Entries: 10 crystals that contain indium. Columns: densities, as calculated with PBEsol in VASP 6.6.1. Mean atomic mass comes from the formula alone, not from the calculations.

| crystal | mean atomic mass (u) | density (g/cm³) |
|---|---|---|
| GaIn5P6 (P31m) | 69.14 | 4.703 |
| AlInSe2 (C2/c) | 74.94 | 4.947 |
| GaInP2 (R-3m) | 61.62 | 5.573 |
| In6AsP5 (P-4m2) | 76.56 | 4.918 |
| InMo6Se8 (R-3) | 88.15 | 7.173 |
| Al5InAs5P (Pm) | 54.61 | 3.894 |
| AlGaIn2As2P2 (Pm) | 67.27 | 4.657 |
| AlGaIn8As10 (Cm) | 88.22 | 5.411 |
| Al2GaIn5Sb2P6 (Pm) | 70.45 | 4.598 |
| InHgS2 (P6_3/mmc) | 94.88 | 7.488 |

Crystals with a higher mean atomic mass mostly have a higher density. In6AsP5 and GaInP2 run against this: In6AsP5 has the higher mean atomic mass (76.56 u against 61.62 u), yet its density is lower, 4.918 g/cm³ against 5.573 g/cm³. In6AsP5 is less dense than GaInP2 despite heavier atoms. The cause is the volume per atom, 25.85 Å³ for In6AsP5 and 18.36 Å³ for GaInP2, as density depends only on mass and volume per atom. The 6 crystals that contain phosphorus have a mean density of 4.724 g/cm³. The others average 6.255 g/cm³.